# Crystals of space group C2/m that contain platinum and their calculated net spin moment per atom and formation energy

We consider 7 crystals of space group C2/m that contain platinum. Their net spin moment per atom and formation energy, given in the table, are results of PBE calculations carried out in VASP 6.6.1. The mean atomic mass is given for reference. It is determined by the formula rather than by the calculations.

```
crystal     net moment per atom (μB)  mean atomic mass (u)  formation energy (eV/atom)
In9Ni2Pt11                      0.00                   150                      -0.381
MnPtS2                          0.00                    79                      -0.356
Pt2MoSnS8                       0.16                    72                      -0.330
Fe4NiPtB6                       0.24                    45                      -0.248
Fe4Ni3Pt                        1.63                    74                      -0.110
Fe3Pt2                          1.83                   112                      -0.106
Ni5Pt                           0.60                    81                      -0.043
```

If we separate the 3 crystals that contain iron from the rest, we find a mean net spin moment per atom of 1.23 μB for them and of 0.19 μB for the others. A general tendency may be observed here: the higher the formation energy, the larger, as a rule, the net spin moment per atom. Consider, as a counterexample, Ni5Pt and Fe4Ni3Pt. The formation energy is -0.043 eV/atom for Ni5Pt and -0.110 eV/atom for Fe4Ni3Pt, whereas the net spin moment per atom is 0.60 μB and 1.63 μB, so the net spin moment per atom of Ni5Pt is smaller despite its higher formation energy.